**Summary of computed band gap, formation energy and volume per atom for crystals that contain selenium**

Calculations with r2SCAN, carried out in VASP 6.6.1, gave the band gap, formation energy and volume per atom of 11 crystals that contain selenium shown in the table. The mean atomic mass was not calculated but followed directly from the formula of each crystal.

```
crystal	band gap (eV)	formation energy (eV/atom)	mean atomic mass (u)	volume per atom (Å³)
Mg2Hg3Te4Se (Imm2)	0.5	-0.535	123.98	33.6
CdPb3Te3Se (Pmmm)	0.0	-0.514	149.47	31.7
HgSnTeSe (Pm)	0.0	-0.229	131.47	28.4
Hg6Te5Se (Cmmm)	0.0	-0.051	160.04	27.6
ZnCd3Se4 (Pmc2_1)	1.2	-0.770	89.81	27.2
AlAuSe2 (R3m)	0.0	-0.434	95.47	25.8
Mg3HgSe2S2 (Pmm2)	1.8	-1.212	61.95	25.2
ZnAu2GeSe2S2 (Fmm2)	0.0	-0.251	94.25	22.8
Hf3Nb2Se10 (I4/mmm)	0.0	-0.816	100.73	22.5
Li2CrSe2 (P-4m2)	0.0	-1.032	44.76	21.1
W3SeO12 (R-3)	2.3	-1.771	51.40	11.9
```

With 33.6 Å³, Mg2Hg3Te4Se showed the largest volume per atom of all entries. At the other end, the volume per atom of W3SeO12 was 11.9 Å³. A tendency was seen for the volume per atom to be larger in crystals with a higher mean atomic mass. Compared with Mg2Hg3Te4Se, Hg6Te5Se had a higher mean atomic mass (160.04 u against 123.98 u) but a smaller volume per atom (27.6 Å³ against 33.6 Å³), contrary to the trend. Grouping the crystals showed that the 4 that contain tellurium had an average volume per atom of 30.3 Å³, while the remaining ones had an average of 22.4 Å³.